# Density, band gap and lattice parameter a computed for crystals of space group P-43m

Using SIESTA 5.4.2 at the vdW-DF-C09 level, we obtain the density, band gap and lattice parameter a for 8 crystals of space group P-43m. The table below summarizes them. The column of mean atomic masses follows from the formulas and owes nothing to the calculations.

```
crystal   density (g/cm³)  band gap (eV)  mean atomic mass (u)  a (Å)
AlB3P4               2.70            1.0                    23  4.830
Al3BP4               2.43            1.0                    27  5.281
Ge5C3                5.62            0.0                    50  4.903
Al3InAs4             4.20            1.4                    62  5.807
Ga3AlAs4             4.76            0.7                    67  5.719
Ga3InAs4             5.26            0.0                    78  5.816
AlIn3As4             5.10            0.2                    84  6.022
NaAg3I4              4.87            1.9                   107  6.628
```

The lattice parameter a spans a range from 4.830 Å for AlB3P4 to 6.628 Å for NaAg3I4. A higher mean atomic mass tends to go with a larger lattice parameter a in this table. Ge5C3 and Al3BP4 depart from the trend. With a mean atomic mass of 50 u, Ge5C3 exceeds Al3BP4 (27 u), yet the lattice parameter a of Ge5C3, 4.903 Å, is smaller than that of Al3BP4, 5.281 Å.